## Computed values for crystals of space group Pmmm: shear modulus and formation energy

The table lists the shear modulus and formation energy of 14 crystals of space group Pmmm. The values were calculated with PET-OMat-S in UPET 0.3.1.

```
crystal        shear modulus (GPa)  formation energy (eV/atom)
Ce4Cu2AgAu                    30.6                      −0.198
ZrNbCN                       145.3                      −1.081
ZrTiSi2                       34.1                      −0.514
TiCu2Mo                       52.7                       0.075
Cu3Pt3Si2                     44.9                      −0.289
MnFe2Ni                       75.1                       0.018
TaCoRhIr                     160.9                      −0.504
La2Sn5Pb                      27.1                      −0.557
HfVGa4                        46.8                      −0.133
Mn2FeNi12Pd                   86.0                      −0.073
Mn2Ni5Pd                      83.8                      −0.124
Al2Ni3Pt3                     80.6                      −0.623
Fe2Co2Ni2PdPt                 89.3                      −0.090
CoRu7                        160.5                       0.135
```

No clear link between the shear modulus and the formation energy appears in these data. Averaged over the 3 crystals that contain cobalt, the shear modulus is 136.9 GPa. Averaged over the others, it is 64.3 GPa.